The following table contains calculated densities of states near the Fermi level for 9 crystals that contain tin. The calculations used PBE as implemented in Quantum ESPRESSO. Values of the mean atomic mass were not calculated but follow from the composition stated in the formula.

| crystal | structure | mean atomic mass (u) | DOS within 0.2 eV of the Fermi level (states/eV per atom) |
|---|---|---|---|
| Ge3Sn3Pb4 | Imm2 | 140.28 | 0.21 |
| Ge2SnPb2 | R3m | 135.67 | 0.24 |
| CuSn4 | I4/mmm | 107.68 | 0.46 |
| Mn2FeSn | Ama2 | 71.11 | 0.97 |
| HfSnS4 | R-3m | 70.91 | 0.57 |
| Ca2GeSn | Amm2 | 67.87 | 0.47 |
| NbSn2BiO6 | P4/mmm | 63.53 | 0.22 |
| Si2Sn | P6/mmm | 58.29 | 0.56 |
| MgMnSn2H6 | Amm2 | 32.27 | 0.24 |

No clear relation between the mean atomic mass and the density of states near the Fermi level is apparent in the table.